**Comparing density, lattice parameter a and minimum direct gap across crystals with the rock-salt structure**

This table covers 15 crystals with the rock-salt structure. For each one it gives the density, lattice parameter a and minimum direct gap. We calculated these with PW91, using Quantum ESPRESSO.

```json
[
  {"crystal": "RbI", "density (g/cm³)": 3.38, "a (Å)": 7.476, "minimum direct gap (eV)": 3.80},
  {"crystal": "KI", "density (g/cm³)": 2.99, "a (Å)": 7.172, "minimum direct gap (eV)": 3.87},
  {"crystal": "NaI", "density (g/cm³)": 3.57, "a (Å)": 6.531, "minimum direct gap (eV)": 3.58},
  {"crystal": "KCl", "density (g/cm³)": 1.93, "a (Å)": 6.351, "minimum direct gap (eV)": 5.12},
  {"crystal": "PbSe", "density (g/cm³)": 7.96, "a (Å)": 6.204, "minimum direct gap (eV)": 0.42},
  {"crystal": "AgI", "density (g/cm³)": 6.72, "a (Å)": 6.145, "minimum direct gap (eV)": 2.27},
  {"crystal": "LiI", "density (g/cm³)": 4.08, "a (Å)": 6.017, "minimum direct gap (eV)": 4.26},
  {"crystal": "PbS", "density (g/cm³)": 7.37, "a (Å)": 5.997, "minimum direct gap (eV)": 0.48},
  {"crystal": "AgBr", "density (g/cm³)": 6.31, "a (Å)": 5.825, "minimum direct gap (eV)": 2.43},
  {"crystal": "AgCl", "density (g/cm³)": 5.43, "a (Å)": 5.595, "minimum direct gap (eV)": 2.91},
  {"crystal": "LiBr", "density (g/cm³)": 3.45, "a (Å)": 5.509, "minimum direct gap (eV)": 4.92},
  {"crystal": "MgS", "density (g/cm³)": 2.61, "a (Å)": 5.233, "minimum direct gap (eV)": 3.60},
  {"crystal": "YN", "density (g/cm³)": 5.80, "a (Å)": 4.902, "minimum direct gap (eV)": 0.61},
  {"crystal": "ZnO", "density (g/cm³)": 6.68, "a (Å)": 4.324, "minimum direct gap (eV)": 2.05},
  {"crystal": "MgO", "density (g/cm³)": 3.50, "a (Å)": 4.246, "minimum direct gap (eV)": 4.57}
]
```

The largest lattice parameter a belongs to RbI, with 7.476 Å. The smallest lattice parameter a belongs to MgO, with 4.246 Å. Looking at the density and the lattice parameter a together, we find no clear relation between them. For density, NaI and MgO are almost equal (3.57 g/cm³ and 3.50 g/cm³). For lattice parameter a, they are clearly apart (6.531 Å and 4.246 Å).